Table of density, lattice parameter a and band gap for crystals of space group R-3m that contain selenium

The table lists the density, lattice parameter a and band gap of 6 crystals of space group R-3m that contain selenium, calculated with r2SCAN-L in VASP 6.6.1.

| crystal | density (g/cm³) | a (Å) | band gap (eV) |
|---|---|---|---|
| Ba2SeS | 4.7 | 4.5968 | 2.27 |
| Sr2SeS | 4.1 | 4.3392 | 2.56 |
| CsYSe2 | 4.9 | 4.2346 | 2.07 |
| Ca2SeS | 3.3 | 4.0914 | 2.40 |
| CsScSe2 | 4.8 | 4.0402 | 1.55 |
| Mg2SeS | 3.5 | 3.7538 | 2.46 |

There is a general trend in the table. When the density is higher, the band gap is in most cases smaller. Not every pair follows the tendency. Sr2SeS has the higher density (4.1 g/cm³, compared with 3.3 g/cm³ for Ca2SeS), yet its band gap is larger (2.56 eV, compared with 2.40 eV). Consider Mg2SeS 2.46 eV, Ca2SeS 2.40 eV, Sr2SeS 2.56 eV, Ba2SeS 2.27 eV. Moving one element down its group changes the band gap, but not always in the same direction.